### Table of minimum direct gaps for crystals that contain antimony

The minimum direct gaps in this table rest on calculations with PBE+D3 in GPAW and cover 12 crystals that contain antimony. The geometries rest on a prior relaxation with PBE, a different method from the one used for the values. The formula gives the mean atomic mass directly. It is not an outcome of the calculations.

```
crystal,structure,mean atomic mass (u),minimum direct gap (eV)
MgSbF5,P2_1/c,34.4,4.224
CsSbH2O4,P2_1,40.1,2.870
Na2SbH2I,Pm,49.4,0.999
Al6SbAs4P,R3,51.2,1.455
AlGaSbP,R3m,62.4,0.305
Al2SbAs,R3m,62.7,0.369
Al2Ga4Sb3P3,P-4m2,65.9,0.270
CaMg2Sb2,P-3m1,66.4,1.361
InBSbP,P3m1,69.6,0.414
Ga6SbAs4P,R3,72.6,0.198
Al3GaSb4,P-43m,79.7,0.658
GeSnSb4Te8,P1,121.4,0.205
```

At 4.224 eV, the minimum direct gap of MgSbF5 is the largest in the table. The smallest minimum direct gap belongs to Ga6SbAs4P, with 0.198 eV. Crystals with a larger minimum direct gap tend to have a lower mean atomic mass, though not in every case. Against the trend, the mean atomic mass of Al3GaSb4 is higher than that of Al2Ga4Sb3P3, 79.7 u against 65.9 u, although its minimum direct gap is larger, 0.658 eV against 0.270 eV.